**Distance to the site's neighbours, change in volume per atom and substitution energy for a set of point defects in crystals that contain copper**

This table holds calculated distance to the site's neighbours, change in volume per atom and substitution energy for 15 point defects in crystals that contain copper. The method is MACE-MPA-0, the program MACE.

```
crystal	crystal structure	defect	mean distance to neighbours (Å)	change in volume (%)	substitution energy (eV)
InCu3O2	R-3m	N-doped, cell of 24 atoms	1.82	-1.90	2.483
Ga4InCu3O8	Pmm2	Si-doped, cell of 32 atoms	1.85	-1.67	-1.381
MnAl2Cu	P4/mmm	Co-doped, cell of 32 atoms	2.63	-0.94	-0.858
InCuF4	C2/m	Ge-doped, cell of 30 atoms	2.31	-0.93	0.824
CuO	P4_2/mmc	Li-doped, cell of 32 atoms	2.04	-0.55	-2.083
Cu2O	Cmme	N-doped, +2.4% biaxial strain in the (110) plane, cell of 24 atoms	1.83	-0.12	2.754
CuAsS	Pnma	Fe-doped, cell of 24 atoms	2.33	0.14	0.643
Cu2ZnSnSe4	I-42m	Na-doped, cell of 32 atoms	2.71	0.24	0.379
Cu2ZnSnS4	I-42m	Mo-doped, cell of 40 atoms	2.32	0.62	1.887
Cu3AsSe4	I-42m	Sn-doped, cell of 32 atoms	2.60	1.04	-1.089
MgAl2Cu	Cmcm	Au-doped, cell of 32 atoms	2.69	1.36	-0.643
Al5Cu	P-3m1	Ag-doped, cell of 24 atoms	2.78	1.62	0.233
Sr2Cu3O5	Cmmm	S-doped, cell of 40 atoms	2.11	2.78	2.444
SrYCuSe3	Cmcm	Pb-doped, cell of 36 atoms	2.89	2.93	2.271
Al6CoCu2Ag	P3m1	Cd-doped, cell of 30 atoms	2.79	3.22	1.681
```

Crystals with a larger change in volume per atom mostly have a larger distance to the site's neighbours as well. Compare S-doped Sr2Cu3O5 with Co-doped MnAl2Cu: change in volume per atom 2.78 % against -0.94 %, distance to the site's neighbours 2.11 Å against 2.63 Å. The change in volume per atom of S-doped Sr2Cu3O5 is larger, and still its distance to the site's neighbours is smaller. Averaged over the 5 crystals that contain oxygen, the distance to the site's neighbours is 1.93 Å, against 2.60 Å for the others. Only neutral defects are considered, and atoms added or removed are exchanged with the pure elements.